For 12 point defects in crystals that contain aluminium, maximum gap near the Fermi level and defect formation energy were calculated with SIESTA at the PBEsol level, and the results are collected below.

```
crystal    crystal structure                                                                                        defect  max. gap near the Fermi level (eV)  defect formation energy (eV)
ScAlN2                  Pmmm  N vacancy (next to 2 Al and 4 Sc), +1.6% biaxial strain in the (100) plane, cell of 63 atoms                               0.290                         4.077
AlIn3N4                P-43m                                                              O interstitial, cell of 33 atoms                               0.336                         0.538
Ga3AlAs4                 R3m                                                             Ga interstitial, cell of 33 atoms                               0.400                         2.664
AlGa2As3                Imm2                                                           As-on-Ga antisite, cell of 30 atoms                               0.518                         2.085
Al2InSb3               I-4m2                                                                  Al vacancy, cell of 29 atoms                               0.655                         2.407
AlGaIn6N8               P3m1                                                     N vacancy (site 3 of 4), cell of 31 atoms                               1.147                         2.402
Sc2AlInN4               P3m1                                                                  Al vacancy, cell of 31 atoms                               1.228                         8.165
AlH3                   Fd-3m                                                                  Al vacancy, cell of 63 atoms                               1.254                         6.658
Al2GaInN4              P-42m                                                           In-on-Al antisite, cell of 32 atoms                               1.827                         3.282
AlN                 wurtzite                    N interstitial, −0.5% biaxial strain in the (0001) plane, cell of 37 atoms                               2.216                         4.582
LiAlO2              P4_12_12                                                           Li-on-Al antisite, cell of 32 atoms                               4.454                         7.895
AlF3                    R-3c                                                                   F vacancy, cell of 31 atoms                               4.866                         6.955
```

Looking across the table, maximum gap near the Fermi level and defect formation energy tend to rise together, although the trend is not strict. The trend does not hold for the N vacancy in AlGaIn6N8 and the N vacancy in ScAlN2. Although the N vacancy in AlGaIn6N8 has the larger maximum gap near the Fermi level (1.147 eV against 0.290 eV), its defect formation energy is lower: 2.402 eV against 4.077 eV.